Table: mean nearest-neighbour distance and density of crystals of space group I-4m2

The following table covers 12 crystals of space group I-4m2. It shows their calculated mean nearest-neighbour distance and density, obtained with MACE-MPA-0+D3(BJ) in MACE 0.3.16. One column needs no calculation at all. The mean atomic mass comes straight from the chemical formula.

| crystal | mean nearest-neighbour distance (Å) | mean atomic mass (u) | density (g/cm³) |
|---|---|---|---|
| LuTaO4 | 2.0140 | 69.99 | 8.152 |
| Hf2SiGeO8 | 1.7638 | 48.81 | 7.185 |
| Hf2TiSiO8 | 1.7894 | 46.74 | 6.710 |
| YSc2InN4 | 2.2422 | 43.71 | 5.854 |
| GaIn2As3 | 2.5699 | 87.35 | 5.411 |
| Ga2InAs3 | 2.5026 | 79.84 | 5.346 |
| Mg3ZnCd4Te8 | 2.7592 | 100.55 | 4.977 |
| LaNbSi2O8 | 1.7517 | 34.66 | 4.784 |
| YScAl2N4 | 2.0313 | 30.48 | 4.685 |
| YNbO4 | 2.0373 | 40.97 | 4.497 |
| YNbSi2O8 | 1.7312 | 30.50 | 4.464 |
| ScNbSi2O8 | 1.7122 | 26.84 | 4.181 |

The highest density in this set belongs to LuTaO4, and the lowest density belongs to ScNbSi2O8. Their values are 8.152 g/cm³ and 4.181 g/cm³. For most crystals here, the density and the mean atomic mass change in the same direction. A higher density usually comes with a higher mean atomic mass. Not every pair fits. Compare Hf2SiGeO8 (density 7.185 g/cm³, mean atomic mass 48.81 u) with Mg3ZnCd4Te8 (density 4.977 g/cm³, mean atomic mass 100.55 u). The density is higher for Hf2SiGeO8, and yet the mean atomic mass is lower. Why is Mg3ZnCd4Te8 less dense than Hf2SiGeO8 when its atoms are heavier? Its atoms take up more room, with 33.549 Å³ against 11.280 Å³. Density equals mean atomic mass divided by volume per atom, and here the volume wins. Down the group, the density increases at every step: ScNbSi2O8 4.181 g/cm³, YNbSi2O8 4.464 g/cm³, LaNbSi2O8 4.784 g/cm³.